The table lists maximum shift of a host atom and defect formation energy for 12 point defects in crystals that contain aluminium, calculated with PBEsol in GPAW.

| crystal | crystal structure | defect | max. shift of a host atom (Å) | defect formation energy (eV) |
|---|---|---|---|---|
| Ti4AlInC2 | P-6m2 | Al vacancy, −1.5% biaxial strain in the (0001) plane, cell of 31 atoms | 0.027 | 3.1 |
| Al3As2P | I-4m2 | P-on-Al antisite (next to 4 As), cell of 30 atoms | 0.049 | 2.6 |
| Al3GaBiSb3 | Pmm2 | Sb-on-Bi antisite, cell of 32 atoms | 0.056 | -0.5 |
| Ti2TaAl5 | P4/mmm | Al-on-Ta antisite, cell of 32 atoms | 0.092 | -0.1 |
| AlInAs2 | P-4m2 | Al interstitial, +2.4% biaxial strain in the (001) plane, cell of 33 atoms | 0.123 | 2.7 |
| Al5GaAs6 | Pmm2 | As-on-Al antisite (site 3 of 3), cell of 24 atoms | 0.129 | 2.2 |
| Al4Ga | C2/m | B interstitial, cell of 36 atoms | 0.147 | 1.2 |
| Al7Mo | Pm-3 | H interstitial, cell of 33 atoms | 0.210 | -0.1 |
| AlBN2 | R3m | Al-on-B antisite, cell of 28 atoms | 0.220 | -1.2 |
| Al2B3N5 | C2 | B vacancy (site 2 of 2), cell of 29 atoms | 0.269 | 7.6 |
| Al4As3P | Amm2 | Al vacancy (next to 3 As and 1 P), cell of 31 atoms | 0.293 | 4.2 |
| AlP | Imm2 | P vacancy, −1% biaxial strain in the (110) plane, cell of 31 atoms | 0.326 | 2.9 |

The defect formation energy does not follow the maximum shift of a host atom in any clear way here. The maximum shift of a host atom ranges from 0.027 Å for the Al vacancy in Ti4AlInC2 to 0.326 Å for the P vacancy in AlP. Defect energies are for neutral defects, with atoms exchanged with the pure elements.